## Maximum zone-centre phonon frequency without LO shift and formation energy of crystals that contain selenium

For 14 crystals that contain selenium, the maximum zone-centre phonon frequency without LO shift and formation energy were calculated with PET-MAD-S 1.6 using UPET 0.3.1, and the results are collected in the table below. Note the mean atomic mass column: it comes straight from the formula rather than from the calculations.

```
crystal,mean atomic mass (u),"max. phonon at Γ, no LO shift (cm⁻¹)",formation energy (eV/atom)
BiSbSe4 (P-6m2),107.77,193.5,-0.007
Ge4Te3Se (Pm),94.04,173.8,-0.062
KTe2Se6 (R-3m),85.35,186.9,-0.064
Au2SnSe3 (Imm2),124.93,229.0,-0.101
Ge7Se5S2 (C2/m),69.10,205.6,-0.144
ZnGeSeS (Pmm2),62.26,304.4,-0.405
AlGaSe2 (I4/mcm),63.66,420.4,-0.674
Ga2SeS2 (Imm2),56.51,332.2,-0.784
MgHgSe2 (R3m),95.71,278.8,-0.853
Zn3Cd2SeS4 (R3m),62.82,338.4,-0.890
ScAgSe2 (I-42d),77.69,269.7,-1.132
Mg7Te5SeS (Cm),65.65,329.7,-1.200
HfTiSe4 (Cmmm),90.37,294.2,-1.273
Mg4CdSe5 (R3m),60.45,330.9,-1.330
```

As the mean atomic mass becomes higher, the maximum zone-centre phonon frequency without LO shift mostly becomes lower, with some exceptions. Au2SnSe3 and Ge4Te3Se go against this tendency. The mean atomic mass is higher for Au2SnSe3 (124.93 u) than for Ge4Te3Se (94.04 u), whereas the maximum zone-centre phonon frequency without LO shift of Au2SnSe3, 229.0 cm⁻¹, is higher than that of Ge4Te3Se, 173.8 cm⁻¹. Another pair that breaks the pattern is AlGaSe2 and Mg4CdSe5. Although AlGaSe2 has the higher mean atomic mass, at 63.66 u compared with 60.45 u, its maximum zone-centre phonon frequency without LO shift of 420.4 cm⁻¹ is higher than that of Mg4CdSe5, which is 330.9 cm⁻¹. Compare Ge4Te3Se and MgHgSe2. Their mean atomic masses are close, 94.04 u and 95.71 u, yet their maximum zone-centre phonon frequencies without LO shift are not: 173.8 cm⁻¹ for Ge4Te3Se against 278.8 cm⁻¹ for MgHgSe2. Of the crystals in the table, AlGaSe2 has the highest maximum zone-centre phonon frequency without LO shift (420.4 cm⁻¹) and Ge4Te3Se the lowest maximum zone-centre phonon frequency without LO shift (173.8 cm⁻¹). The mean maximum zone-centre phonon frequency without LO shift is 227.9 cm⁻¹ among the 3 crystals that contain germanium and 291.2 cm⁻¹ among the remainder.